Here we give the maximum shift of a host atom, maximum atomic spin moment and outward shift of the neighbours of 6 point defects in crystals that contain oxygen. The values come from PBE calculations in SIESTA.

| crystal | crystal structure | defect | max. shift of a host atom (Å) | max. spin moment of an atom (μB) | mean outward shift of neighbours (Å) |
|---|---|---|---|---|---|
| W3MoO12 | P4 | W vacancy (site 3 of 3), cell of 31 atoms | 1.78 | 0.318 | -0.399 |
| Ta3NbO10 | Amm2 | Ta vacancy (site 2 of 3), cell of 27 atoms | 0.81 | 1.159 | -0.116 |
| ZrHf3O8 | I-42m | Hf vacancy (site 2 of 2), cell of 23 atoms | 0.44 | 0.686 | 0.324 |
| ZrO2 | P4_2/nmc | Zr vacancy, cell of 23 atoms | 0.37 | 0.676 | 0.056 |
| Li16Nb2N8O | R-3 | Li vacancy (next to 6 Li, 3 N and 1 O), cell of 26 atoms | 0.28 | 0.175 | -0.080 |
| Zn2SnO4 | spinel | Zn-on-Sn antisite, cell of 28 atoms | 0.05 | 0.000 | -0.003 |

The Ta vacancy in Ta3NbO10 has the largest maximum atomic spin moment in the table, 1.159 μB. The Zn-on-Sn antisite in Zn2SnO4 has the smallest, 0.000 μB. The maximum atomic spin moment and the maximum shift of a host atom tend to rise together. A larger maximum atomic spin moment usually comes with a larger maximum shift of a host atom. Among the departures from this tendency is the Hf vacancy in ZrHf3O8. Its maximum atomic spin moment of 0.686 μB exceeds the 0.318 μB of the W vacancy in W3MoO12, whereas its maximum shift of a host atom (0.44 Å) is smaller than the 1.78 Å found for the W vacancy in W3MoO12.